Crystals of space group P6_3/mmc, mean nearest-neighbour distance and density

This table lists the mean nearest-neighbour distance and density of 13 crystals of space group P6_3/mmc, which I calculated with MACE-MPA-0 in MACE. Note on the mean atomic mass: it is derived from the formula, not from the calculations.

```
crystal  mean atomic mass (u)  mean nearest-neighbour distance (Å)  density (g/cm³)
Zr3Hf                  113.04                                3.166              8.1
Ga2W                   107.76                                2.541             10.9
TaP                    105.96                                2.457             11.6
Cs3AgO                 104.52                                3.097              4.2
SrTiTe3                103.66                                2.960              5.7
Rh                     102.91                                2.710             12.1
Rb3Sb                   94.54                                3.738              3.1
Mn3Ir                   89.26                                2.487             12.6
CsTiBr3                 84.10                                2.941              4.1
BaHfS3                  82.40                                2.733              5.2
HfTi3                   80.52                                2.914              7.3
Cu                      63.55                                2.572              8.8
Nb3AlC2                 54.95                                2.312              6.7
```

The mean nearest-neighbour distance ranges from 2.312 Å for Nb3AlC2 up to 3.738 Å for Rb3Sb. I see a tendency for crystals with a larger mean nearest-neighbour distance to have a lower density, with some exceptions. Against this tendency, the density of Rh (12.1 g/cm³) is higher than that of Nb3AlC2 (6.7 g/cm³), although Rh has a larger mean nearest-neighbour distance (2.710 Å against 2.312 Å). Although Rh (2.710 Å) and BaHfS3 (2.733 Å) are close in mean nearest-neighbour distance, their density differs clearly, with 12.1 g/cm³ for Rh against 5.2 g/cm³ for BaHfS3.